Below are the volume per atom, formation energy and bulk modulus of 16 crystals that contain antimony. They were calculated with r2SCAN. The program was the unnamed code.

| crystal | structure | volume per atom (Å³) | formation energy (eV/atom) | bulk modulus (GPa) |
|---|---|---|---|---|
| GaAlSb2 | P4/mmm | 23.559 | 0.0511 | 65.41 |
| Mo2SbP | P-6m2 | 16.835 | -0.1938 | 185.28 |
| Ga3InSb4 | Amm2 | 30.433 | -0.2166 | 49.43 |
| Li2NbSbO6 | R-3 | 10.475 | -2.3040 | 156.52 |
| AgSbO3 | Fd-3m | 13.601 | -1.1501 | 148.82 |
| In4SbAsP2 | Pm | 28.731 | -0.3000 | 57.05 |
| MgBiSbO6 | P4_2nm | 11.958 | -1.6666 | 161.63 |
| AlIn3Sb3N | P3m1 | 28.478 | 0.0607 | 52.61 |
| Y4Bi3Sb | Pm-3m | 31.143 | -1.2130 | 59.63 |
| In2AuSb3 | P-3m1 | 26.654 | -0.0468 | 52.99 |
| Ba2ScSbO6 | Fm-3m | 13.891 | -2.9583 | 153.82 |
| FeSbI | Pmn2_1 | 22.292 | 0.1704 | 70.62 |
| Ca4BiSbO | I4mm | 26.098 | -1.7956 | 46.98 |
| Al5Sb4As | I-4 | 28.017 | -0.3313 | 59.08 |
| ThSbSe | P4/nmm | 26.945 | -1.4580 | 83.73 |
| BaSr3Sb2O | I4mm | 32.104 | -1.8454 | 39.73 |

Sorting these crystals by volume per atom gives no clear pattern in the formation energy. Consider the 6 crystals that contain oxygen. Their formation energy has a mean of -1.9533 eV/atom. The other crystals have a mean formation energy of -0.3477 eV/atom.